**Calculated longitudinal speed of sound and minimum optical phonon frequency of crystals of space group Pmmm**

The table below lists the longitudinal speed of sound and minimum optical phonon frequency of 13 crystals of space group Pmmm, as I calculated them with MACE-MPA-0 in MACE 0.3.16.

```
crystal      longitudinal speed of sound (km/s)  min. optical phonon at Γ (cm⁻¹)
Zr2TiNbN4                                  7.82                            52.55
BaSrZrTiO6                                 7.08                          -293.55
BaSrTiSnO6                                 6.64                          -250.74
ZrHf3N4                                    6.07                            88.27
ZrTiSi2                                    5.88                          -139.97
CoNiPtRu                                   5.53                           102.55
Co2Ni4PdPt                                 5.48                           102.95
MnCoNiPt                                   5.34                           146.76
Fe2CoNi3Pt2                                5.30                            97.47
MnFePd2                                    5.08                           107.80
Fe3Co4Pt5                                  4.93                            71.19
Mn2PdPt                                    4.57                           104.29
CoCu2Ag                                    4.18                           104.88
```

In most pairs of crystals, the one with the higher minimum optical phonon frequency has the lower longitudinal speed of sound. The tendency does not hold for Co2Ni4PdPt and Fe3Co4Pt5. The minimum optical phonon frequency of Co2Ni4PdPt is higher (102.95 cm⁻¹ against 71.19 cm⁻¹), but its longitudinal speed of sound (5.48 km/s) is higher than that of Fe3Co4Pt5 (4.93 km/s). The tendency likewise fails for MnCoNiPt and Mn2PdPt. With 146.76 cm⁻¹, MnCoNiPt has the higher minimum optical phonon frequency of the two (Mn2PdPt: 104.29 cm⁻¹), and still its longitudinal speed of sound of 5.34 km/s is higher than the 4.57 km/s of Mn2PdPt. The longitudinal speed of sound ranges from 4.18 km/s for CoCu2Ag to 7.82 km/s for Zr2TiNbN4.

The phonon frequencies in this table include imaginary ones, which I have entered as negative values. Each of them indicates that the structure is not stable in the form shown.